### Calculated minimum direct gaps: crystals that contain cadmium

The table below lists the minimum direct gaps of 12 crystals that contain cadmium, calculated with HSE06 in VASP 6.6.1. The column with the mean atomic mass was not calculated in the simulations but taken from the formula of each crystal.

```
crystal           structure  mean atomic mass (u)  minimum direct gap (eV)
Sr2MgCd3Bi2Sb2           Cm                 119.8                      0.6
CdHg2Se2S            Cmc2_1                 117.3                      0.6
Zn4CdTeSe4              R3m                  81.7                      0.7
Cd4HgTe4Se              R3m                 124.0                      0.8
CdHgS2                  R3m                  94.3                      1.1
CdAg2GeSe2S2           Fmm2                  77.9                      1.2
Zn4CdTe4Se             Imm2                  96.3                      1.9
CdWS4                I4_1/a                  70.7                      2.0
Sr3CdO4               Pm-3m                  54.9                      2.1
CdS             zinc blende                  72.2                      2.1
MgCdS2                 P3m1                  50.2                      3.0
ZrCdO3                  R-3                  50.3                      5.0
```

The minimum direct gap and the mean atomic mass tend to move in opposite directions in this table, although not every pair of crystals follows the pattern. Cd4HgTe4Se and CdHg2Se2S go against this tendency. The minimum direct gap is 0.8 eV for Cd4HgTe4Se and 0.6 eV for CdHg2Se2S, so it is larger for Cd4HgTe4Se, but the mean atomic mass of Cd4HgTe4Se is higher: 124.0 u compared with 117.3 u.

The tendency is broken once more by Zn4CdTe4Se and Zn4CdTeSe4. Although the minimum direct gap of Zn4CdTe4Se is larger (1.9 eV against 0.7 eV), the mean atomic mass of Zn4CdTe4Se is higher, with 96.3 u against 81.7 u. If you split the table into the 3 crystals that contain mercury and the rest, the mean minimum direct gap is 0.8 eV for the first group and 2.1 eV for the second.